Electronic permittivity and volume per atom of crystals that contain sulfur

The table lists electronic permittivity and volume per atom for 14 crystals that contain sulfur. All values were calculated with PBE in Quantum ESPRESSO.

```
crystal    structure  electronic relative permittivity  volume per atom (Å³)
La2Se2S        P-6m2                              5.91                 35.21
BaS2            C2/c                              5.02                 30.12
LaBiS3          P3m1                              9.76                 26.60
InPS4            I-4                              5.39                 26.09
CaZnCdS3        P3m1                              5.26                 25.62
Al2SeS        Pmn2_1                              6.23                 25.51
Mg2ZnCdS4      I-42m                              4.95                 23.00
CdZnS2         P-4m2                              6.17                 22.95
CdZnS2        Pmn2_1                              6.06                 22.94
Mg2SeS        P4/mmm                              6.00                 19.40
Al2S3           R-3c                              7.16                 17.52
ZnBeS2          P3m1                              5.54                 17.26
TiPbSO2         P4mm                              8.48                 17.14
Li4SO         P4/mmm                              3.58                 11.75
```

No crystal in the table exceeds LaBiS3 in electronic permittivity, at 9.76. None falls below Li4SO, at 3.58. Electronic permittivity and volume per atom show no clear relation in this table. In electronic permittivity, La2Se2S and Mg2SeS are close, at 5.91 and 6.00. In volume per atom they are far apart, at 35.21 Å³ and 19.40 Å³.